Using SIESTA 5.4.2, PBEsol calculations were carried out for 7 crystals of space group P-4m2 that contain carbon. The table holds their calculated minimum optical phonon frequency, formation energy and volume per atom.

```
crystal,min. optical phonon at Γ (cm⁻¹),formation energy (eV/atom),volume per atom (Å³)
Al2CO,297.9,-1.286,11.2
TiSiC2,249.6,-0.040,11.8
TaSiC2,186.5,0.186,12.4
HfSiC2,212.7,0.000,13.1
ZrSiC2,221.2,0.053,13.3
Al2CS,218.0,-0.576,15.4
Ge3C,109.6,0.549,17.2
```

In general, the minimum optical phonon frequency was lower where the formation energy was higher. TiSiC2 (formation energy -0.040 eV/atom, minimum optical phonon frequency 249.6 cm⁻¹) and Al2CS (formation energy -0.576 eV/atom, minimum optical phonon frequency 218.0 cm⁻¹) did not fit: the crystal with the higher formation energy had the higher minimum optical phonon frequency. Down one group of the periodic table, the formation energy changed without a steady trend: TiSiC2 -0.040 eV/atom, ZrSiC2 0.053 eV/atom, HfSiC2 0.000 eV/atom.